## Point defects in crystals that contain indium compared by change in volume per atom and distance to the site's neighbours

For 11 point defects in crystals that contain indium, the table gives the change in volume per atom and distance to the site's neighbours as calculated with PBE in the unnamed code.

```
crystal     crystal structure                                                               defect  change in volume (%)  mean distance to neighbours (Å)
InCuSe2                 P-4m2                                           Sn-doped, cell of 32 atoms                  0.88                           2.7558
V2In2S3O3                  C2                                                             11.1% Cl                  1.72                           2.8090
GaIn2SbAs2               P3m1                                           Hg-doped, cell of 36 atoms                  0.63                           2.7642
In4As2PN                   Cm                                            S-doped, cell of 32 atoms                  3.53                           2.7226
Ga3In2Sb5                  C2                                           Zn-doped, cell of 30 atoms                 -1.05                           2.6604
InTlP2                     Cm  Si-doped, −2% biaxial strain in the (11-20) plane, cell of 36 atoms                 -0.54                           2.3190
GaIn3As2P2                R3m                                           Si-doped, cell of 32 atoms                 -0.45                           2.4999
Ta6In5               P6_3/mmc                                           Ag-doped, cell of 44 atoms                 -0.26                           2.9778
Sc4In3N7                 C2/m                                                             8.33% Pb                  1.08                           2.4285
InAlN2                     Cm                                           Sb-doped, cell of 36 atoms                  6.27                           2.4814
Zn2InAgSe4                 Cm                                           Cd-doped, cell of 32 atoms                 -0.51                           2.6521
```

The distance to the site's neighbours and the change in volume per atom show no clear relation in this table. The 3 crystals that contain phosphorus have a mean distance to the site's neighbours of 2.5138 Å, and the others one of 2.6911 Å. Si-doped GaIn3As2P2 and Sb-doped InAlN2 have nearly the same distance to the site's neighbours (2.4999 Å and 2.4814 Å), but their change in volume per atom differs clearly (-0.45 % against 6.27 %).